### Density of states at the Fermi level and formation energy for a set of crystals that contain tin

For 9 crystals that contain tin, the density of states at the Fermi level and formation energy were calculated with PBE, using SIESTA 5.4.2, and are collected in the table below.

```
crystal	DOS at the Fermi level (states/eV per atom)	formation energy (eV/atom)
GeSn2C (R3m)	0.159	0.6729
VRe2Sn (Ama2)	0.841	0.2704
VCr2Sn (Ama2)	0.427	0.1624
VCu2Sn (Ama2)	0.532	0.0850
VFe2Sn (Ama2)	0.702	0.0750
Au4SnPbP4 (Amm2)	0.351	-0.0772
WSnS5 (I4mm)	0.471	-0.1454
BaSnTeO2 (P4/mmm)	0.385	-1.1541
BaSnSeO2 (P4/mmm)	0.247	-1.5203
```

With 0.841 states/eV per atom, the density of states at the Fermi level of VRe2Sn is the highest in the table. The density of states at the Fermi level of GeSn2C, 0.159 states/eV per atom, is the lowest. Comparing the density of states at the Fermi level with the formation energy, no clear pattern appears in these data.